## The band gaps of crystals that contain strontium

The band gaps of 8 crystals that contain strontium are listed below. They were computed with ABINIT 10.8.3, using WC. All structures had first been relaxed with PBE. The mean atomic mass depends only on the formula, not on the calculations.

```
crystal,band gap (eV),mean atomic mass (u)
Sr2NbAlO6 (P4/mmm),0.497,39
BaSrTi2O6 (P4/mmm),1.752,42
SrSi2 (I4_1/amd),0.000,48
Sr2HfTiO6 (P4/mmm),1.794,50
BaSrZr2O6 (Pmn2_1),3.452,50
Sr2TiPbO6 (I4/m),1.502,53
BaSrZrHfO6 (F-43m),3.354,59
SrZrHfPbO6 (R3m),3.459,66
```

As a tendency, the mean atomic mass is higher in crystals whose band gap is larger. This does not hold for every pair. Sr2HfTiO6 does not fit the pattern when set beside Sr2TiPbO6. Its band gap is larger (1.794 eV against 1.502 eV). Its mean atomic mass is lower (50 u against 53 u). The band gap is largest for SrZrHfPbO6, with 3.459 eV. It is smallest for SrSi2, with 0.000 eV. If only the 3 crystals that contain zirconium are counted, the mean band gap is 3.422 eV. The other crystals give a mean of 1.109 eV. For BaSrZr2O6 and SrZrHfPbO6, the band gap is nearly the same, 3.452 eV against 3.459 eV. The mean atomic mass differs clearly, 50 u against 66 u.